For 13 crystals that contain magnesium, the table gives the bulk modulus and effective electron mass as calculated with PBEsol in VASP.

```
crystal      structure  bulk modulus (GPa)  electron mass (mₑ)
Cs2MgS2O6         R-3m                29.4                1.12
MgZrInIr         F-43m               142.2                1.06
Mg4H3F5           Imm2                77.7                0.64
CaMg3H8           Immm                46.6                0.61
MgAgBO3       P6_3/mmc               127.4                0.33
MgCdO2           I-42d               113.2                0.23
MgCdO2            Pmmn               150.5                0.21
MgTe          wurtzite                36.5                0.17
MgHgS2           P-4m2                58.7                0.15
MgCdSi2As4         I-4                65.2                0.12
MgCdHgS3          P3m1                59.7                0.10
MgCd2Te3         I-4m2                39.7                0.10
MgGeSbAs    I2_12_12_1                48.4                0.05
```

- Highest value of bulk modulus: MgCdO2 (Pmmn), 150.5 GPa. Lowest value: Cs2MgS2O6, 29.4 GPa.
- The effective electron mass does not follow the bulk modulus in any evident way in this table.
- The 4 crystals that contain oxygen have a mean bulk modulus of 105.1 GPa. The others have a mean of 63.9 GPa.

These results do not establish that each crystal can be made. Some of the structures exist only on paper.